Summary of minimum direct gap and effective electron mass in crystals that contain oxygen

Using SIESTA with PBE+D3(BJ), we computed the minimum direct gap and effective electron mass of 10 crystals that contain oxygen. The table summarizes the results. Geometries were relaxed with PBEsol before the runs reported here. The mean atomic mass column is taken from the formulas rather than computed.

| crystal | mean atomic mass (u) | minimum direct gap (eV) | electron mass (mₑ) |
|---|---|---|---|
| ZnSnO3 (C2/m) | 46.42 | 0.83 | 0.2 |
| AlInCu2O4 (P-3m1) | 41.61 | 1.37 | 0.5 |
| MgZn3O4 (P3m1) | 35.56 | 1.39 | 0.2 |
| ZnCdSn2O6 (R3) | 51.12 | 1.44 | 0.2 |
| Na4PbO4 (P-1) | 40.35 | 1.46 | 0.4 |
| Na4SnO4 (P-1) | 30.52 | 2.30 | 0.4 |
| Na4GeO4 (P-1) | 25.40 | 3.05 | 0.4 |
| Mg2SiGeO6 (Cc) | 24.53 | 3.75 | 0.4 |
| Li8SnO6 (R-3) | 18.01 | 4.05 | 0.6 |
| MgZnSi2O6 (R3) | 24.18 | 4.86 | 0.4 |

On the whole, entries whose mean atomic mass is higher show a smaller minimum direct gap. Despite a mean atomic mass of 51.12 u, higher than the 41.61 u of AlInCu2O4, ZnCdSn2O6 has a minimum direct gap of 1.44 eV, which is larger than the 1.37 eV of AlInCu2O4. In the series Na4GeO4 3.05 eV, Na4SnO4 2.30 eV, Na4PbO4 1.46 eV, each step down the group brings a drop in minimum direct gap. Taken as a group, the 3 crystals that contain magnesium have a mean minimum direct gap of 3.33 eV, while the others have one of 2.07 eV.